This table gives calculated values, not measured ones: the formation energy, mean nearest-neighbour distance and minimum direct gap of 8 crystals of space group R-3, obtained with HSE06 in the unnamed code.

```
crystal    formation energy (eV/atom)  mean nearest-neighbour distance (Å)  minimum direct gap (eV)
ZnGeO3                         -1.641                               1.8939                      4.6
In2CdSiO6                      -1.744                               1.9101                      3.1
InSbF6                         -2.295                               2.0328                      5.0
CdSnO3                         -1.461                               2.0821                      2.9
La2MgHfO6                      -3.435                               2.1279                      6.4
ZnGeS3                         -0.405                               2.2950                      2.1
MgGeS3                         -0.698                               2.4067                      2.1
ZnGeSe3                        -0.317                               2.4230                      0.8
```

Where the mean nearest-neighbour distance is larger, the minimum direct gap is mostly smaller. The tendency does not hold between La2MgHfO6 and In2CdSiO6: the mean nearest-neighbour distance is 2.1279 Å for La2MgHfO6 and 1.9101 Å for In2CdSiO6, but the minimum direct gap is 6.4 eV for La2MgHfO6 and 3.1 eV for In2CdSiO6, so La2MgHfO6 has the larger minimum direct gap.

With only one element exchanged down its group, the mean nearest-neighbour distance grows step by step: ZnGeO3 1.8939 Å, ZnGeS3 2.2950 Å, ZnGeSe3 2.4230 Å. The largest mean nearest-neighbour distance belongs to ZnGeSe3 (2.4230 Å), the smallest to ZnGeO3 (1.8939 Å).